Calculations were carried out with the unnamed plane-wave code at the r2SCAN+rVV10 level for 8 point defects in crystals that contain zinc. The distance to the site's neighbours, maximum gap near the Fermi level, maximum atomic spin moment and change in volume per atom obtained are listed below.

\begin{tabular}{lrrrrrr}
\hline
crystal & crystal structure & defect & mean distance to neighbours (Å) & max. gap near the Fermi level (eV) & max. spin moment of an atom (μB) & change in volume (\%) \\
\hline
ZnTe & wurtzite & 12.5\% Fe & 2.633 & 0.63 & 3.44 & 0.15 \\
Zn2GaNO2 & Cmc2\_1 & Cd-doped, cell of 36 atoms & 2.157 & 0.77 & 0.32 & 2.04 \\
Zn2AlCuS4 & I-42m & Ti-doped, cell of 40 atoms & 2.353 & 0.78 & 0.82 & 0.64 \\
ZnS & zinc blende & 25\% Co & 2.289 & 1.22 & 2.42 & -1.32 \\
InGaZnO4 & R3m & Fe-doped, cell of 49 atoms & 1.955 & 1.31 & 3.95 & 0.26 \\
Zn3Al2Se6 & R3 & Bi-doped, cell of 44 atoms & 2.645 & 1.64 & 0.22 & 1.53 \\
ZnSiN2 & Pna2\_1 & Sb-doped, cell of 32 atoms & 2.051 & 2.11 & 0.20 & 4.00 \\
TiZnO3 & R3c & In-doped, cell of 40 atoms & 2.166 & 3.12 & 0.13 & 1.39 \\
\hline
\end{tabular}

A larger maximum gap near the Fermi level is, in most cases, accompanied by a smaller maximum atomic spin moment. Not every pair fits. For Fe-doped InGaZnO4 the maximum gap near the Fermi level is 1.31 eV and the maximum atomic spin moment is 3.95 μB. For Cd-doped Zn2GaNO2 they are 0.77 eV and 0.32 μB. The maximum atomic spin moment of Fe-doped InGaZnO4 is larger, although its maximum gap near the Fermi level is larger.